Films with (001) faces: computed minimum direct gap, ionisation energy and electron affinity

Below are 10 films with (001) faces with their minimum direct gap, ionisation energy and electron affinity. The values were calculated with PBE, using VASP 6.6.1.

\begin{tabular}{lrrrrr}
\hline
crystal & crystal structure & film & minimum direct gap (eV) & ionisation energy (eV) & electron affinity (eV) \\
\hline
Ga2O3(001) & C2/m & 22.9 Å & 0.93 & 6.78 & 5.9 \\
Ti3S2O4(001) & – & 9 Å, S at the surface & 0.73 & 6.13 & 5.5 \\
MgZnS2(001) & – & 10 Å, Zn at the surface & 1.62 & 5.65 & 5.3 \\
Ga2Ge2O7(001) & C2/c & 13.9 Å & 2.71 & 7.35 & 4.7 \\
TiCu4S4(001) & I-42m & 10.7 Å & 1.35 & 5.56 & 4.7 \\
TiO2(001) & P4\_2/mnm & 8.9 Å & 2.48 & 6.39 & 3.9 \\
Nb3N5(001) & Cmcm & 15.5 Å & 1.00 & 4.75 & 3.8 \\
HfO2(001) & – & 8 Å, O at the surface & 4.26 & 7.26 & 3.0 \\
MgS(001) & rock salt & 7.8 Å & 3.13 & 5.58 & 2.8 \\
TlCl(001) & rock salt & 6.5 Å & 3.43 & 5.65 & 2.2 \\
\hline
\end{tabular}

In most cases, the crystal with the larger minimum direct gap has the smaller electron affinity. Compare Ga2Ge2O7(001) with Nb3N5(001): minimum direct gap 2.71 eV against 1.00 eV, electron affinity 4.7 eV against 3.8 eV. The minimum direct gap of Ga2Ge2O7(001) is larger, and still its electron affinity is larger. The minimum direct gap ranges from 0.73 eV for Ti3S2O4(001) to 4.26 eV for HfO2(001).